Each of the 8 point defects in crystals that contain selenium in this table has its change in volume per atom and density of states near the Fermi level given, calculated with PBE+D3(BJ) in GPAW 26.7.0.

<table>
<tr><th>crystal</th><th>crystal structure</th><th>defect</th><th>change in volume (%)</th><th>DOS within 0.4 eV of the Fermi level (states/eV per atom)</th></tr>
<tr><td>NbWSe2S2</td><td>P-6m2</td><td>12.5% Sb</td><td>1.9</td><td>0.405</td></tr>
<tr><td>TaMoSe3S</td><td>P3m1</td><td>16.7% As, +1% biaxial strain in the (0001) plane</td><td>0.4</td><td>0.482</td></tr>
<tr><td>Mo4Te5Se3</td><td>Pm</td><td>12.5% In</td><td>2.6</td><td>0.403</td></tr>
<tr><td>Hf2TeSeS2</td><td>Pm</td><td>Nb-doped, cell of 24 atoms</td><td>-2.0</td><td>0.457</td></tr>
<tr><td>TaSe2</td><td>CdI2 type</td><td>5.56% P, −2.25% biaxial strain in the (0001) plane</td><td>-0.9</td><td>0.449</td></tr>
<tr><td>TaMoSeS3</td><td>P3m1</td><td>Sc-doped, cell of 24 atoms</td><td>1.6</td><td>0.276</td></tr>
<tr><td>ZrGeSeS3</td><td>P3m1</td><td>16.7% P</td><td>-2.3</td><td>0.277</td></tr>
<tr><td>Pt3Se5S</td><td>P3m1</td><td>5% Cl</td><td>0.5</td><td>0.291</td></tr>
</table>

The density of states near the Fermi level ranges from 0.276 states/eV per atom for Sc-doped TaMoSeS3 up to 0.482 states/eV per atom for TaMoSe3S with 16.7% As. No clear link between the change in volume per atom and the density of states near the Fermi level shows up in these rows.